# Poisson's ratio and density of crystals of three elements

For 15 crystals of three elements, the table gives the Poisson's ratio and density as calculated with PET-OMat-S. The calculations were run in UPET.

| crystal | Poisson's ratio | density (g/cm³) |
|---|---|---|
| Co2NiRu3 (P-3m1) | 0.413 | 10.678 |
| Ba3MoO6 (C2/m) | 0.399 | 5.731 |
| Ta3MoN2 (P3m1) | 0.380 | 13.913 |
| Ba2ZrTe4 (I4/mmm) | 0.341 | 5.263 |
| InMoO4 (Cmmm) | 0.310 | 6.096 |
| Ti2AlAg (P4/mmm) | 0.298 | 5.754 |
| K2ReCl6 (Fm-3m) | 0.295 | 3.109 |
| Sn3PbSe4 (Pm-3m) | 0.293 | 6.424 |
| ThSbTe (P4/nmm) | 0.290 | 8.834 |
| Ti2ZnSn (Pmmm) | 0.285 | 6.646 |
| ZrHf3N4 (I4/mmm) | 0.272 | 12.041 |
| ZrTi2N3 (Immm) | 0.268 | 6.007 |
| Ga2InAs3 (Imm2) | 0.263 | 5.167 |
| Ge12SnPb3 (Pm) | 0.262 | 5.956 |
| TiVC2 (P4/mmm) | 0.218 | 5.339 |

The density ranges from 3.109 g/cm³ for K2ReCl6 to 13.913 g/cm³ for Ta3MoN2. Comparing the Poisson's ratio with the density, there is no clear relation between them for this set of crystals. Although K2ReCl6 and ThSbTe are close in Poisson's ratio (0.295 against 0.290), their densities are well apart, at 3.109 g/cm³ and 8.834 g/cm³.